The table lists 8 crystals that contain zirconium with their density, volume per atom and formation energy. Every value comes from my r2SCAN calculations in the unnamed code.

```json
[
  {"crystal": "Zr3Al", "structure": "Cu3Au type", "density (g/cm³)": 6.0, "volume per atom (Å³)": 20.9, "formation energy (eV/atom)": -0.322},
  {"crystal": "ZrSiGe2O8", "structure": "P2/m", "density (g/cm³)": 5.5, "volume per atom (Å³)": 9.9, "formation energy (eV/atom)": -2.387},
  {"crystal": "ZrIn3N4", "structure": "Pm-3m", "density (g/cm³)": 7.9, "volume per atom (Å³)": 12.8, "formation energy (eV/atom)": -0.282},
  {"crystal": "Zr2HfTiSi8", "structure": "Cm", "density (g/cm³)": 5.5, "volume per atom (Å³)": 16.0, "formation energy (eV/atom)": -0.594},
  {"crystal": "Zr4C3O", "structure": "R-3m", "density (g/cm³)": 6.7, "volume per atom (Å³)": 12.9, "formation energy (eV/atom)": -1.540},
  {"crystal": "Zr2SiGeO8", "structure": "Imm2", "density (g/cm³)": 5.3, "volume per atom (Å³)": 10.7, "formation energy (eV/atom)": -2.866},
  {"crystal": "ZrHfSi2O8", "structure": "Cm", "density (g/cm³)": 5.4, "volume per atom (Å³)": 11.6, "formation energy (eV/atom)": -3.187},
  {"crystal": "ZrCdCu2Te4", "structure": "Aem2", "density (g/cm³)": 5.8, "volume per atom (Å³)": 30.3, "formation energy (eV/atom)": -0.385}
]
```

Where the formation energy is higher, the density is mostly higher as well. An exception I noticed is ZrCdCu2Te4: its formation energy of -0.385 eV/atom is above the -1.540 eV/atom of Zr4C3O, but its density, 5.8 g/cm³, is lower than the 6.7 g/cm³ I get for Zr4C3O. If I take only the 4 crystals that contain silicon, the density averages 5.4 g/cm³. The others average 6.6 g/cm³. I get the highest density for ZrIn3N4 (7.9 g/cm³) and the lowest density for Zr2SiGeO8 (5.3 g/cm³).

These results don't show which of the crystals can be made. Some of them exist only on paper.